# Calculated band gap and effective hole mass of crystals that contain lead

The table lists the band gap and effective hole mass of 6 crystals that contain lead, as calculated with vdW-DF-C09 in SIESTA. The calculations were performed on structures relaxed in advance with r2SCAN. The mean atomic mass was obtained from the formula, not from the calculations.

| crystal | structure | mean atomic mass (u) | band gap (eV) | hole mass (mₑ) |
|---|---|---|---|---|
| HfPbO3 | Amm2 | 86.7 | 2.60 | 0.57 |
| ZrHfPb2O6 | Amm2 | 78.0 | 2.60 | 0.58 |
| PbZrO3 | Amm2 | 69.3 | 2.61 | 0.59 |
| TiSnPb2O6 | R3m | 67.7 | 2.59 | 0.76 |
| ZrTiPb2O6 | R3m | 64.9 | 2.61 | 0.65 |
| ZrAl2PbO6 | R32 | 44.8 | 2.08 | 1.26 |

Of the listed crystals, ZrAl2PbO6 has the largest effective hole mass, at 1.26 mₑ, and HfPbO3 the smallest, at 0.57 mₑ. Where the mean atomic mass is higher, the effective hole mass is usually smaller. Not all crystals follow this pattern. For TiSnPb2O6, the mean atomic mass is 67.7 u and thus higher than the 64.9 u of ZrTiPb2O6, while the effective hole mass of TiSnPb2O6 (0.76 mₑ) is larger than that of ZrTiPb2O6 (0.65 mₑ).